Point defects in crystals that contain gallium: distance to the site's neighbours and change in volume per atom

The distance to the site's neighbours and change in volume per atom of 12 point defects in crystals that contain gallium were computed with PET-OMat-S in UPET 0.3.1. The table collects the results.

<table>
<tr><th>crystal</th><th>crystal structure</th><th>defect</th><th>mean distance to neighbours (Å)</th><th>change in volume (%)</th></tr>
<tr><td>Al2Ga3N5</td><td>Cm</td><td>Cd-doped, cell of 30 atoms</td><td>2.2161</td><td>3.424</td></tr>
<tr><td>LiGaSe2</td><td>Pna2_1</td><td>I-doped, cell of 32 atoms</td><td>2.8537</td><td>2.577</td></tr>
<tr><td>YGa2</td><td>P6/mmm</td><td>6.25% Sn</td><td>2.5807</td><td>1.643</td></tr>
<tr><td>GaP</td><td>zinc blende</td><td>6.25% Mg</td><td>2.4944</td><td>1.214</td></tr>
<tr><td>Al2GaInP4</td><td>P3m1</td><td>6.25% Si</td><td>2.4149</td><td>1.121</td></tr>
<tr><td>GaAlAs2</td><td>P2/m</td><td>Ge-doped, cell of 32 atoms</td><td>2.4692</td><td>0.112</td></tr>
<tr><td>GaAlN2</td><td>P-4m2</td><td>6.25% O</td><td>1.9831</td><td>−0.103</td></tr>
<tr><td>Ga4In2As5P</td><td>Pmm2</td><td>Al-doped, cell of 24 atoms</td><td>2.4680</td><td>−0.148</td></tr>
<tr><td>Al2Ga6As7P</td><td>P3m1</td><td>Zn-doped, cell of 48 atoms</td><td>2.4645</td><td>−0.194</td></tr>
<tr><td>GaInAsP</td><td>Cm</td><td>S-doped, cell of 24 atoms</td><td>2.6019</td><td>−0.468</td></tr>
<tr><td>GaInSb2</td><td>P3m1</td><td>Ti-doped, cell of 36 atoms</td><td>2.7108</td><td>−0.815</td></tr>
<tr><td>GaN</td><td>rock salt</td><td>6.25% Co</td><td>2.0666</td><td>−1.057</td></tr>
</table>

The largest distance to the site's neighbours in the table is that of I-doped LiGaSe2, 2.8537 Å. The smallest is that of GaAlN2 with 6.25% O, 1.9831 Å. In this set, the distance to the site's neighbours does not follow the change in volume per atom in any clear way. For the 3 crystals that contain nitrogen, the mean distance to the site's neighbours is 2.0886 Å, against 2.5620 Å for the rest.